I calculated the volume per atom and formation energy of 10 crystals that contain titanium with PBEsol in the unnamed code, and the table below lists the results. The mean atomic mass is not a result of the calculations. It follows directly from the formula.

```
crystal            mean atomic mass (u)  volume per atom (Å³)  formation energy (eV/atom)
Ti2Nb (Cmcm)                      62.88                16.985                      0.0873
Ti3NbCu2 (P4/mmm)                 60.60                14.909                     −0.0200
TiZn3 (Fm-3m)                     61.00                14.147                     −0.1093
HfTiWC2 (R3m)                     86.84                12.284                     −0.6595
TiNbS4 (Cmmm)                     44.84                19.381                     −1.1142
ZrTiMoN3 (P3m1)                   46.18                10.273                     −1.3500
ZrTiMoN3 (Imm2)                   46.18                10.297                     −1.3782
Ti3NbN4 (Pm-3m)                   36.57                 9.639                     −1.7324
HfTiNb2O8 (Pmmm)                  45.01                11.593                     −2.9189
SrLaTi2O6 (I-42m)                 41.83                11.833                     −3.3212
```

Where the formation energy is higher, the volume per atom tends to be larger too, with some exceptions. Compare ZrTiMoN3 (P3m1) with SrLaTi2O6: the first has the higher formation energy (−1.3500 eV/atom against −3.3212 eV/atom) and still the smaller volume per atom (10.273 Å³ against 11.833 Å³).

Another case that does not fit is Ti3NbCu2 compared with TiNbS4. The formation energy of Ti3NbCu2 is higher (−0.0200 eV/atom for Ti3NbCu2, −1.1142 eV/atom for TiNbS4), while its volume per atom is smaller (14.909 Å³ for Ti3NbCu2, 19.381 Å³ for TiNbS4). The volume per atom ranges from 9.639 Å³ for Ti3NbN4 to 19.381 Å³ for TiNbS4. For the 3 entries that contain nitrogen, the mean volume per atom comes to 10.070 Å³, compared with 14.447 Å³ for all others.